**Net spin moment per atom and density of states near the Fermi level across films with (100) faces**

Here is a table of 11 films with (100) faces with their net spin moment per atom and density of states near the Fermi level, all calculated with PBE in GPAW.

```
crystal	crystal structure	film	net moment per atom (μB)	DOS within 0.2 eV of the Fermi level (states/eV per atom)
TaVO4(100)	Cmmm	6.6 Å	0.31	0.278
TiVO4(100)	P-42_1m	4.6 Å	0.17	0.351
MnGaGe(100)	P4/nmm	9.9 Å	0.79	0.458
CrMoO4(100)	Cmmm	9.7 Å	0.45	0.478
NaFeAs(100)	–	8 Å, As at the surface	0.42	0.511
Mn3AsP2(100)	–	8 Å, As at the surface	1.17	0.703
FeMoAs2(100)	Pmn2_1	10.0 Å	0.60	0.726
NbMnGe2Pb2(100)	–	8 Å, Pb at the surface	0.36	0.835
CaMnSi(100)	P4/nmm	3.9 Å	1.09	0.866
FeRh2Sb(100)	I4/mmm	6.1 Å	0.89	0.917
FeNi(100)	P4/nmm	5.0 Å	1.73	1.395
```

Looking at the net spin moment per atom, the range runs from 0.17 μB for TiVO4(100) up to 1.73 μB for FeNi(100). If you compare densities of states near the Fermi level and net spin moments per atom, the crystals with the higher densities of states near the Fermi level mostly also have the larger net spin moments per atom. NbMnGe2Pb2(100) goes against this. Its density of states near the Fermi level is higher than that of MnGaGe(100) (0.835 states/eV per atom against 0.458 states/eV per atom), yet its net spin moment per atom is smaller (0.36 μB against 0.79 μB). Among the crystals, 3 contain oxygen. Their average net spin moment per atom is 0.31 μB, against 0.88 μB for the rest of the table.